The formation energy, density, volume per atom and effective hole mass of crystals that contain arsenic

The 7 crystals that contain arsenic in the table below are compared by their formation energy, density, volume per atom and effective hole mass. Every entry is a calculated value, obtained with PBE as implemented in GPAW.

| crystal | structure | formation energy (eV/atom) | density (g/cm³) | volume per atom (Å³) | hole mass (mₑ) |
|---|---|---|---|---|---|
| Al3AsP2 | Cm | -0.58 | 2.769 | 21.768 | 0.3 |
| Al2Ga2SbAs3 | Cmm2 | -0.33 | 4.434 | 25.274 | 0.1 |
| Al4As3P | I-42m | -0.52 | 3.299 | 22.881 | 0.3 |
| Tl3AsSe3 | R3m | -0.31 | 7.019 | 31.262 | 0.5 |
| TiTl2As2S6 | P-3 | -0.55 | 4.750 | 25.389 | 0.5 |
| K4AgAuAs2 | C2/m | -0.47 | 4.140 | 30.638 | 1.5 |
| Ga3AsP2 | Cc | -0.39 | 4.324 | 22.146 | 0.1 |

Of all the entries, Tl3AsSe3 shows the largest volume per atom and Al3AsP2 the smallest: 31.262 Å³ against 21.768 Å³. Broadly speaking, density and volume per atom increase together in this table.

The trend fails for Al2Ga2SbAs3 against K4AgAuAs2: Al2Ga2SbAs3 leads in density (4.434 g/cm³ against 4.140 g/cm³), but its volume per atom is smaller (25.274 Å³ against 30.638 Å³). The relation between these quantities is straightforward: density is the mean atomic mass over the volume per atom. For mass in u and volume in Å³, the conversion to g/cm³ requires a factor of 1.6605. Averaged over the 3 crystals that contain phosphorus, the volume per atom is 22.265 Å³. For the remainder, the average is 28.141 Å³.